### Density, formation energy and volume per atom of crystals that contain strontium

Using MACE 0.3.16 with MACE-MPA-0, we computed the density, formation energy and volume per atom of 12 crystals that contain strontium. The table gives the values. The mean atomic mass was not a result of the calculations. It follows from the formula.

```
crystal,density (g/cm³),mean atomic mass (u),formation energy (eV/atom),volume per atom (Å³)
BaSrTi2Te6 (P-6m2),5.78,108.6,-1.040,31.21
SrZn2Sb2 (P-4m2),5.44,92.4,-0.204,28.17
SrTaNiAs2 (I-4m2),7.43,95.4,-0.652,21.33
Sr2Cu3I2O4 (I4/mmm),5.07,62.2,-1.451,20.34
Sr2Cu3Br2O4 (I4/mmm),4.64,53.6,-1.578,19.17
SrSnO3 (P6_3mc),4.87,50.9,-2.165,17.34
SrSnN2 (P4/nmm),5.75,58.6,-0.299,16.91
BaSrCuO3 (Pmmm),5.70,56.1,-2.115,16.33
BaSrDySbO6 (F-43m),6.65,60.5,-2.819,15.11
Sr2AgIO6 (Fm-3m),5.69,50.6,-1.579,14.75
BaSrZrNbO6 (F-43m),5.78,50.5,-3.120,14.51
SrNb6O16 (Amm2),4.82,39.2,-2.795,13.49
```

- The volume per atom ranged from 13.49 Å³ for SrNb6O16 to 31.21 Å³ for BaSrTi2Te6.
- In most cases, the crystals with the larger volume per atom also showed the higher mean atomic mass.
- Sr2Cu3Br2O4 and BaSrDySbO6 went against the tendency. The volume per atom was larger for Sr2Cu3Br2O4 (19.17 Å³) than for BaSrDySbO6 (15.11 Å³), while the mean atomic mass of Sr2Cu3Br2O4 (53.6 u) was lower than that of BaSrDySbO6 (60.5 u).
- The mean volume per atom was 16.38 Å³ among the 8 crystals that contain oxygen and 24.41 Å³ among the rest.